### Maximum atomic spin moments of crystals that contain cobalt, calculated

The table gives maximum atomic spin moments of 15 crystals that contain cobalt. These are calculated values, obtained with PBEsol in FLEUR. The calculations do not give the mean atomic mass. The formula fixes it.

| crystal | structure | mean atomic mass (u) | max. spin moment of an atom (μB) |
|---|---|---|---|
| Co2Cu2PtIr | P3m1 | 105.38 | 1.8 |
| CeCoRu | Imma | 100.04 | 0.8 |
| CoPd | WC type | 82.68 | 1.9 |
| Fe2CoPd | P-6m2 | 69.26 | 2.7 |
| Co2NiSn2S2 | C2/m | 68.30 | 0.0 |
| Al7Co3Ni2Pt2 | P2/m | 62.37 | 0.5 |
| CoNiCu | C2 | 60.39 | 1.7 |
| MnCoNi6 | Pmm2 | 58.25 | 2.9 |
| FeCoNi2 | Pmm2 | 58.04 | 2.8 |
| Mn5Co4Ni | P4/mmm | 56.91 | 3.1 |
| MnFe3Co2 | P-3m1 | 56.72 | 2.6 |
| YCo4B | P6/mmm | 55.91 | 1.6 |
| Al4Co15 | P4/mmm | 52.21 | 1.8 |
| GaCo3N | Pm-3m | 52.11 | 0.8 |
| MnCoSi | Pnma | 47.32 | 2.7 |

No clear link between the maximum atomic spin moment and the mean atomic mass appears in these results. For crystals that contain manganese (4 of them), the average maximum atomic spin moment is 2.8 μB. For the others it is 1.5 μB. The maximum atomic spin moment ranges from 0.0 μB for Co2NiSn2S2 to 3.1 μB for Mn5Co4Ni.